For 17 crystals that contain titanium, the table gives the Fermi velocity and mean nearest-neighbour distance as calculated with LDA in VASP.

| crystal | structure | mean Fermi velocity (×10⁵ m/s) | mean nearest-neighbour distance (Å) |
|---|---|---|---|
| ZrTiCN | R3m | 6.660 | 2.18 |
| TiWN2 | R-3m | 6.322 | 2.10 |
| TiTaSi2 | Pmm2 | 6.192 | 2.63 |
| Ti2CN | R-3m | 6.165 | 2.11 |
| TiW2 | CdI2 type | 3.990 | 2.69 |
| TiTaW2 | Cmm2 | 3.849 | 2.70 |
| TiMoN2 | P-3m1 | 3.711 | 2.12 |
| Ti2CuPt | P4mm | 3.511 | 2.59 |
| TiNbAl2 | Heusler | 3.357 | 2.73 |
| TiP | NiAs type | 3.354 | 2.47 |
| TiNbRu2 | Heusler | 3.269 | 2.66 |
| ZrTiNi2 | Heusler | 3.169 | 2.64 |
| TiBr2 | CdI2 type | 2.528 | 2.57 |
| TiCu | CsCl type | 2.361 | 2.60 |
| TiFeNiRe | P4mm | 2.008 | 2.47 |
| TiH2 | fluorite | 1.960 | 1.88 |
| TiFeCoRe | P4mm | 1.778 | 2.45 |

Of the crystals in the table, TiNbAl2 has the largest mean nearest-neighbour distance, 2.73 Å, and TiH2 the smallest mean nearest-neighbour distance, 1.88 Å. The Fermi velocity does not follow the mean nearest-neighbour distance in any recognisable way within this table. Similar mean nearest-neighbour distances, 2.63 Å and 2.64 Å, go with clearly different Fermi velocities in TiTaSi2 and ZrTiNi2: 6.192 ×10⁵ m/s and 3.169 ×10⁵ m/s.